The table lists the band gap and mean nearest-neighbour distance of 8 crystals that contain yttrium, calculated with SOGGA in VASP.

\begin{tabular}{lrrr}
\hline
crystal & structure & band gap (eV) & mean nearest-neighbour distance (Å) \\
\hline
YN & rock salt & 0.000 & 2.42 \\
LaYO3 & P-6m2 & 1.719 & 2.32 \\
YSc2InN4 & P4/mmm & 0.390 & 2.31 \\
Y2O3 & R-3c & 4.346 & 2.22 \\
Y3AlO6 & R3 & 4.526 & 2.03 \\
YAlO3 & R-3c & 5.011 & 1.95 \\
YAl3O6 & R3 & 4.938 & 1.90 \\
LaYV2O8 & I-4 & 2.776 & 1.84 \\
\hline
\end{tabular}

The table shows mean nearest-neighbour distance and band gap moving in opposite directions: where the mean nearest-neighbour distance is larger, the band gap is mostly smaller. The tendency does not hold for Y3AlO6 and LaYV2O8. Although Y3AlO6 has a larger mean nearest-neighbour distance (2.03 Å, against 1.84 Å for LaYV2O8), its band gap of 4.526 eV is larger than the 2.776 eV of LaYV2O8.